To get a feel for how such data can be read, we start from a table of 11 films that contain oxygen. Their band gap and electron affinity were calculated with PBEsol in CP2K. For these calculations we started from crystal structures that had been relaxed with r2SCAN.

| crystal | crystal structure | film | band gap (eV) | electron affinity (eV) |
|---|---|---|---|---|
| Sr2TaGaO6(100) | I4/m | 5.5 Å | 3.367 | 1.543 |
| BiPO4(001) | Cmcm | 7.2 Å | 4.129 | 2.960 |
| LiSbO3(11-20) | R-3 | 7.8 Å | 2.041 | 5.411 |
| Ag2O(111) | Pn-3m | 5.4 Å | 0.657 | 4.805 |
| TaVO5(010) | P2_1/m | 7.4 Å | 1.639 | 5.012 |
| MgHfIn2O6(11-20) | P-3m1 | 5.2 Å | 1.735 | 3.877 |
| In2O3(0001) | R-3c | 7.3 Å | 1.532 | 5.090 |
| TaNbO5(010) | P2_1/m | 7.7 Å | 2.377 | 4.160 |
| HfGeO4(010) | Cmmm | 6.6 Å | 2.110 | 5.336 |
| ScNbO4(001) | P2/c | 5.1 Å | 2.775 | 4.159 |
| SrZrO3(001) | Pnma | 8.6 Å | 3.550 | 2.212 |

Reading down the column, we find that the band gap is largest for BiPO4(001), at 4.129 eV, and smallest for Ag2O(111), at 0.657 eV. As a rule of thumb for this table, a larger electron affinity mostly comes with a smaller band gap, even if not every pair of crystals follows it. An exception can be found in LiSbO3(11-20) and Ag2O(111). With 5.411 eV, LiSbO3(11-20) has a larger electron affinity than Ag2O(111) with 4.805 eV, yet its band gap (2.041 eV) is larger than the band gap of Ag2O(111) (0.657 eV). A second exception comes from BiPO4(001) and Sr2TaGaO6(100). Of the two, BiPO4(001) has the larger electron affinity, 2.960 eV against 1.543 eV, yet its band gap of 4.129 eV is larger than the 3.367 eV of Sr2TaGaO6(100).